The table lists the Debye temperature, elastic constant C11 and lattice parameter a of 17 crystals of space group P3m1 that contain nitrogen, as calculated with SevenNet-l3i5 in SevenNet 0.13.0.

| crystal | elastic Debye temperature (K) | C11 (GPa) | a (Å) |
|---|---|---|---|
| VWCN | 594 | 553 | 2.8460 |
| TiCr4CN4 | 780 | 524 | 2.7508 |
| CrW3MoN5 | 378 | 500 | 2.8581 |
| Ta2VCN2 | 515 | 475 | 2.9371 |
| ZrNbCN | 634 | 454 | 3.1599 |
| VMoN2 | 636 | 440 | 2.8321 |
| HfTi4NbN6 | 620 | 424 | 3.0641 |
| ZrHfCN | 501 | 411 | 3.2480 |
| TiMoN | 509 | 400 | 2.9755 |
| HfTiVN3 | 487 | 364 | 3.0856 |
| Y2Sc3GaN6 | 624 | 317 | 3.2808 |
| MgSiN2 | 706 | 292 | 3.1118 |
| AlGa4InN6 | 551 | 286 | 3.2567 |
| HfNbCrN3 | 356 | 262 | 3.1451 |
| ScGaN2 | 474 | 243 | 3.3748 |
| CdSiN2 | 452 | 199 | 3.1206 |
| In3AsN2 | 249 | 124 | 3.7819 |

With 3.7819 Å, the lattice parameter a of In3AsN2 is the largest in the table. That of TiCr4CN4, 2.7508 Å, is the smallest. A larger lattice parameter a is in general accompanied by a lower elastic constant C11. One departure is seen for Y2Sc3GaN6, whose lattice parameter a of 3.2808 Å is larger than the 3.1206 Å of CdSiN2, while its elastic constant C11 of 317 GPa is higher than the 199 GPa of CdSiN2. Nearly equal lattice parameter a (3.1599 Å for ZrNbCN, 3.1451 Å for HfNbCrN3) does not imply similar elastic constant C11 here, as the values of 454 GPa and 262 GPa show. The mean lattice parameter a is 2.8886 Å among the 3 crystals that contain molybdenum and 3.1545 Å among the others.

Whether each of these crystals can actually be made is not established by such calculations. Some of them are known only on paper.